We calculate the density of states near the Fermi level and volume per atom of 12 crystals of space group I-4 with r2SCAN, running the unnamed code, and collect the results in this table. The mean atomic mass column needs only the formula of each crystal, not a calculation.

```
crystal,DOS within 0.2 eV of the Fermi level (states/eV per atom),volume per atom (Å³),mean atomic mass (u)
CdCuGe2P4,0.475,20.457,55.64
Cu2SiSnP4,0.486,19.314,49.72
ZrSiGe2N4,0.161,14.259,40.07
CdGe2SnP4,0.291,23.029,62.53
NiCu2SnS4,0.452,19.065,54.09
MnCuAgSnSe4,0.039,25.286,82.62
ZnCu2PbSe4,0.268,23.916,89.44
ZnCu2PbS4,0.239,20.641,65.99
AlGaCuSe4,0.780,23.434,68.02
MgCdPb2Sb4,0.040,36.537,129.77
AgPbBO4,0.257,13.944,55.70
TiSiGe2N4,0.117,13.207,34.66
```

MnCuAgSnSe4 shows the lowest density of states near the Fermi level (0.039 states/eV per atom), while AlGaCuSe4 shows the highest (0.780 states/eV per atom). Knowing the density of states near the Fermi level of a crystal here tells little about its mean atomic mass. For the 7 crystals that contain copper, the density of states near the Fermi level averages 0.391 states/eV per atom, compared with 0.173 states/eV per atom for the rest.